# Point defects in crystals that contain silicon: calculated change in volume per atom, distance to the site's neighbours and density of states near the Fermi level

For 11 point defects in crystals that contain silicon, the change in volume per atom, distance to the site's neighbours and density of states near the Fermi level were calculated with PBEsol using VASP 6.6.1 and are given below.

| crystal | crystal structure | defect | change in volume (%) | mean distance to neighbours (Å) | DOS within 0.4 eV of the Fermi level (states/eV per atom) |
|---|---|---|---|---|---|
| CaIn2Si2 | Cmm2 | Sb-doped, cell of 30 atoms | 2.34 | 2.93 | 0.2 |
| CoNiSi4 | P4/mmm | Al-doped, −1% biaxial strain in the (001) plane, cell of 24 atoms | 0.67 | 2.35 | 0.2 |
| Si5Ge2C3 | I-4m2 | 16.7% N | 0.44 | 1.94 | 0.2 |
| CoNi2PdSi4 | Pm | 12.5% Pt | 1.70 | 2.42 | 0.3 |
| WMoSi3Ge | P4mm | 16.7% In, +0.75% biaxial strain in the (001) plane | 3.57 | 2.73 | 0.3 |
| TiTaSi2Ge2 | C2 | 12.5% In | 2.65 | 2.81 | 0.3 |
| NiPt3Si4 | Pm | 12.5% As | 1.95 | 2.63 | 0.3 |
| NbWSiC | Pmm2 | 25% N | −0.73 | 2.19 | 0.4 |
| Ti3PtSi4 | Pm | 25% Al | 2.40 | 2.65 | 0.6 |
| ZrTi2PtSi4 | Pm | Ag-doped, cell of 32 atoms | 1.81 | 2.69 | 0.6 |
| YTiSi | P4/nmm | 12.5% Al | 1.08 | 2.90 | 1.1 |

As a tendency, the change in volume per atom is larger for the crystals with a larger distance to the site's neighbours. YTiSi with 12.5% Al does not follow this tendency: its distance to the site's neighbours is larger than that of Ti3PtSi4 with 25% Al (2.90 Å compared with 2.65 Å), yet its change in volume per atom is smaller (1.08 % compared with 2.40 %).

Another case is Sb-doped CaIn2Si2, whose distance to the site's neighbours (2.93 Å) is larger than that of WMoSi3Ge with 16.7% In (2.73 Å), while its change in volume per atom (2.34 %) is smaller than that of WMoSi3Ge with 16.7% In (3.57 %). Of the crystals listed, WMoSi3Ge with 16.7% In has the largest change in volume per atom (3.57 %) and NbWSiC with 25% N the smallest (−0.73 %).